The following values of the maximum zone-centre phonon frequency without LO shift, density and Young's modulus refer to 14 crystals that contain germanium and were obtained from PET-MAD-S 1.6 calculations performed with UPET.

```
crystal              max. phonon at Γ, no LO shift (cm⁻¹)  density (g/cm³)  Young's modulus (GPa)
Si5GeP8 (Cc)                                       526.05             2.62                     91
CaGe6N8 (Imm2)                                     900.30             4.75                    146
Cs2GeSnCl6 (P4/mmm)                                235.77             3.47                     33
GeBi2Te2Se2 (R3m)                                  172.51             7.42                     32
Sr6GeSN2 (P4/mmm)                                  456.00             4.13                     70
GeSn2C (Pmn2_1)                                    557.75             6.22                    113
TiSi4GeN8 (Pm)                                    1033.53             3.63                    225
TiGe2SnO8 (Cmm2)                                   811.57             5.93                    312
HfSi2Ge3N8 (C2)                                    933.91             6.00                    232
GeSn (wurtzite)                                    234.53             5.47                     70
Ta3Si5Ge (C2)                                      391.42             9.61                    315
Ti8Si5Ge3 (P2/m)                                   392.71             5.12                     98
Ga4GeSb2Se (I-42m)                                 270.88             5.30                     74
Ti2SiGe (Pmmm)                                     376.23             5.38                     91
```

Of all entries, the Young's modulus is highest for Ta3Si5Ge and lowest for GeBi2Te2Se2, the values being 315 GPa and 32 GPa respectively. In general, a higher Young's modulus goes together with a higher maximum zone-centre phonon frequency without LO shift in this set, although the relation is not strict. The tendency does not hold for Ta3Si5Ge and CaGe6N8. With a Young's modulus of 315 GPa, Ta3Si5Ge exceeds CaGe6N8 (146 GPa) in this respect, but its maximum zone-centre phonon frequency without LO shift of 391.42 cm⁻¹ is lower than that of CaGe6N8, which is 900.30 cm⁻¹. With almost equal Young's modulus, namely 312 GPa for TiGe2SnO8 and 315 GPa for Ta3Si5Ge, the two crystals nevertheless show a clear difference in maximum zone-centre phonon frequency without LO shift: 811.57 cm⁻¹ and 391.42 cm⁻¹.